Here are the effective hole mass and band gap I calculated for 7 crystals that contain phosphorus, using LAK as implemented in VASP 6.6.1. Before these calculations, the structures were relaxed with PBEsol.

```
crystal           hole mass (mₑ)  band gap (eV)
MgGePN (P3m1)              0.397          2.009
Al3In3As2P4 (Cm)           0.355          2.077
AlGaAsP (Pmc2_1)           0.330          1.825
Al6SbAs2P3 (C2)            0.326          1.660
Ga3InP4 (R3m)              0.313          1.919
Ga6SbAsP4 (Pm)             0.229          1.193
Ga3As2P (P6_3mc)           0.222          1.542
```

No crystal in the table has a band gap above that of Al3In3As2P4, which is 2.077 eV, or below that of Ga6SbAsP4, which is 1.193 eV. The effective hole mass follows the band gap fairly well, in the sense that crystals whose band gap is larger mostly have a larger effective hole mass too. Not every pair fits, though. Al3In3As2P4 has a band gap of 2.077 eV and MgGePN one of 2.009 eV, so Al3In3As2P4 is the one with the larger band gap, and still its effective hole mass of 0.355 mₑ is smaller than the 0.397 mₑ of MgGePN. The mean band gap is 1.620 eV for the 4 crystals that contain gallium and 1.915 eV for all the others.